## Surface energy, mean nearest-neighbour distance and band gap of films with (100) faces that contain oxygen: calculated values

Listed below are 15 films with (100) faces that contain oxygen with their surface energy, mean nearest-neighbour distance and band gap, calculated in Quantum ESPRESSO at the PBE level.

| crystal | crystal structure | film | surface energy (J/m²) | mean nearest-neighbour distance (Å) | band gap (eV) |
|---|---|---|---|---|---|
| Li2NiAuO4(100) | I-4m2 | 6.5 Å | 0.3 | 1.99 | 0.000 |
| TiO2(100) | P4_2/mnm | 4.6 Å | 0.6 | 1.82 | 3.203 |
| HfTiO4(100) | Pmn2_1 | 7.8 Å | 0.5 | 1.85 | 3.916 |
| ZnSiO3(100) | C2/m | 5.9 Å | −0.5 | 1.73 | 3.031 |
| AlInO3(100) | C2/m | 19.2 Å | 0.4 | 1.86 | 2.384 |
| NbVO5(100) | Pmn2_1 | 7.4 Å | 0.4 | 1.74 | 2.135 |
| GeO2(100) | rutile | 20.1 Å | 0.8 | 1.89 | 1.519 |
| LaVO4(100) | I4_1/amd | 3.8 Å | 0.5 | 1.83 | 3.407 |
| Ti2O3(100) | Pnma | 7.9 Å | 0.7 | 1.99 | 0.000 |
| SiO2(100) | P4_12_12 | 10.2 Å | 1.9 | 1.59 | 2.298 |
| MgSb2O6(100) | P4_2/mnm | 4.7 Å | 1.1 | 1.96 | 1.696 |
| VO2(100) | P4_2/mnm | 9.2 Å | 0.5 | 1.84 | 0.000 |
| SiGeO4(100) | C2 | 4.2 Å | 0.5 | 1.66 | 4.119 |
| Sr2TiNbO6(100) | I4/m | 11.3 Å | 1.1 | 2.06 | 0.000 |
| MgZnO2(100) | Pmn2_1 | 8.3 Å | 1.1 | 1.94 | 2.149 |

Across the table, the mean nearest-neighbour distance mostly decreases as the band gap increases. HfTiO4(100) and SiO2(100) depart from this tendency. The band gap of HfTiO4(100) is larger (3.916 eV against 2.298 eV), but its mean nearest-neighbour distance is larger (1.85 Å against 1.59 Å). The 3 crystals that contain silicon have a mean band gap of 3.149 eV, the others a mean of 1.701 eV.